Here 13 films that contain gallium are compared by their ionisation energy, electron affinity and band gap, each value calculated with PBE+D3(BJ) as implemented in GPAW 26.7.0. Before these calculations, all structures were relaxed with a different method, PBEsol.

```
crystal,crystal structure,film,ionisation energy (eV),electron affinity (eV),band gap (eV)
GaAlN2(11-20),P3m1,9.4 Å,5.823,3.414,2.409
AlGaO3(11-20),R3c,4.9 Å,6.793,4.709,2.084
GaInO3(100),C2/m,19.1 Å,6.709,5.014,1.694
LiGaS2(10-10),P-3m1,15.3 Å,6.245,4.786,1.459
AlGa2N3(010),Imm2,4.7 Å,5.356,4.001,1.355
GaAlSb2(11-20),R3m,4.3 Å,4.769,3.513,1.256
Ga2AsP(010),Cm,17.6 Å,5.038,3.829,1.209
GaP(110),zinc blende,11.6 Å,5.282,4.101,1.180
Al2GaAs2P(11-20),P3m1,7.9 Å,5.340,4.213,1.127
GaInN2(11-20),P3m1,6.7 Å,5.490,4.532,0.958
GaInBiSb(11-20),R3m,4.5 Å,4.609,3.707,0.902
GaSb(10-10),wurtzite,14.9 Å,4.412,3.970,0.442
AlGa2As2P(11-20),P3m1,5.9 Å,5.237,4.931,0.306
```

As a rule, though not without exceptions, a larger band gap goes together with a higher ionisation energy in this table. GaAlSb2(11-20) runs against this trend. Its band gap is larger than that of GaInN2(11-20) (1.256 eV against 0.958 eV), yet its ionisation energy is lower (4.769 eV against 5.490 eV).

Among the crystals, 3 contain antimony. Their mean band gap is 0.867 eV, while that of the others is 1.378 eV. At the top of the range stands GaAlN2(11-20), with a band gap of 2.409 eV. At the bottom stands AlGa2As2P(11-20), with 0.306 eV.